# On the minimum direct gap, electron affinity and ionisation energy of films with (10-10) faces

Calculations with PySCF at the LDA level furnish the minimum direct gap, electron affinity and ionisation energy of the 9 films with (10-10) faces collected in the following table. All structures had been relaxed beforehand at the PBEsol level.

\begin{tabular}{lrrrrr}
\hline
crystal & crystal structure & film & minimum direct gap (eV) & electron affinity (eV) & ionisation energy (eV) \\
\hline
Sn3Se2S(10-10) & P-3m1 & 10.8 Å & 0.234 & 4.575 & 4.8 \\
Sn3Te2S(10-10) & P-3m1 & 7.5 Å & 0.564 & 4.708 & 5.1 \\
AlSb(10-10) & wurtzite & 11.3 Å & 1.061 & 4.044 & 5.1 \\
Ca2HN(10-10) & P-3m1 & 9.0 Å & 1.360 & 1.382 & 2.7 \\
HgS(10-10) & P3\_221 & 11.9 Å & 1.443 & 4.722 & 6.1 \\
GaN(10-10) & wurtzite & 8.3 Å & 1.678 & 4.411 & 6.0 \\
CdTe(10-10) & wurtzite & 4.0 Å & 1.903 & 3.367 & 5.3 \\
ZnSe(10-10) & wurtzite & 3.4 Å & 2.306 & 3.508 & 5.8 \\
LiBr(10-10) & wurtzite & 3.6 Å & 5.257 & 2.363 & 7.6 \\
\hline
\end{tabular}

There is a general tendency for the minimum direct gap to be larger in those crystals whose ionisation energy is higher. Compare Sn3Te2S(10-10) with Ca2HN(10-10): the ionisation energy is higher for Sn3Te2S(10-10) (5.1 eV, against 2.7 eV), whereas the minimum direct gap is smaller (0.564 eV, against 1.360 eV). Another case of this kind concerns HgS(10-10) and CdTe(10-10). Although the ionisation energy of HgS(10-10) is higher (6.1 eV, as opposed to 5.3 eV for CdTe(10-10)), its minimum direct gap is smaller, namely 1.443 eV against 1.903 eV. No crystal in the table exceeds LiBr(10-10) in ionisation energy (7.6 eV), and none falls below Ca2HN(10-10) (2.7 eV).